# Worked example: the change in volume per atom, distance to the site's neighbours and substitution energy of germanium-doped crystals that contain phosphorus

In this example we consider 12 germanium-doped crystals that contain phosphorus. For each of them the change in volume per atom, distance to the site's neighbours and substitution energy were calculated at the PET-OMat-S level using UPET, and the results are collected in the following table.

```
crystal    crystal structure                                                                defect  change in volume (%)  mean distance to neighbours (Å)  substitution energy (eV)
BPO4                     I-4                                            Ge-doped, cell of 30 atoms                 9.643                           1.8907                      4.42
In2BP2N                 P3m1                                            Ge-doped, cell of 24 atoms                 5.162                           1.9216                     −0.01
InTlP2S7                  C2                                            Ge-doped, cell of 33 atoms                 2.011                           2.2399                      0.61
GaAlP2                Pmc2_1                                            Ge-doped, cell of 32 atoms                 1.148                           2.4223                      1.78
Ga2InAsP2               P3m1                                            Ge-doped, cell of 24 atoms                 1.115                           2.5040                      1.03
In4PN3                 P-43m                                            Ge-doped, cell of 32 atoms                 1.082                           2.5139                      2.01
MgSiP2                 I-42d                                            Ge-doped, cell of 40 atoms                 1.013                           2.3552                      1.72
B3PN2                   P3m1                                            Ge-doped, cell of 24 atoms                 0.530                           1.9972                      2.21
AlGaSbP                  R3m                                            Ge-doped, cell of 28 atoms                 0.176                           2.5646                      0.62
AlB2P3                Cmc2_1                                            Ge-doped, cell of 72 atoms                −0.147                           2.3659                      1.15
Al3SbAsP                P3m1  Ge-doped, +2.4% biaxial strain in the (0001) plane, cell of 24 atoms                −0.324                           2.4815                      0.62
GaIn2P3                 P3m1                                            Ge-doped, cell of 24 atoms                −1.673                           2.3999                      0.61
```

For the crystals listed, change in volume per atom and substitution energy appear to be unrelated. Of the crystals in the table, Ge-doped BPO4 has the highest substitution energy, 4.42 eV, and Ge-doped In2BP2N has the lowest, −0.01 eV.